## Calculated density, net spin moment per atom, volume per atom and formation energy for crystals of space group P-43m

This table collects calculated density, net spin moment per atom, volume per atom and formation energy for 9 crystals of space group P-43m, obtained with PBE in VASP.

| crystal | density (g/cm³) | net moment per atom (μB) | volume per atom (Å³) | formation energy (eV/atom) |
|---|---|---|---|---|
| Fe4P | 6.21 | 1.534 | 13.6 | 0.523 |
| InCoF4 | 3.89 | 0.367 | 17.8 | -1.769 |
| V4Ni4Si3Sn | 6.11 | 0.326 | 14.5 | -0.240 |
| MgCu3O4 | 4.88 | 0.309 | 11.9 | -0.954 |
| V4W4Si3Sn | 8.78 | 0.304 | 18.0 | 0.623 |
| V4GaNi4Si3 | 5.90 | 0.223 | 13.9 | -0.297 |
| VCo4Mo3Si4 | 6.79 | 0.154 | 14.0 | -0.296 |
| Rb4VS4 | 2.87 | 0.111 | 33.5 | -1.045 |
| V4Co3Ni5Sn4 | 8.73 | 0.017 | 13.7 | -0.085 |

Comparing the volume per atom with the formation energy across the table reveals no clear pattern. Although InCoF4 and V4W4Si3Sn are close in volume per atom (17.8 Å³ against 18.0 Å³), their formation energies are clearly apart: -1.769 eV/atom for InCoF4 and 0.623 eV/atom for V4W4Si3Sn.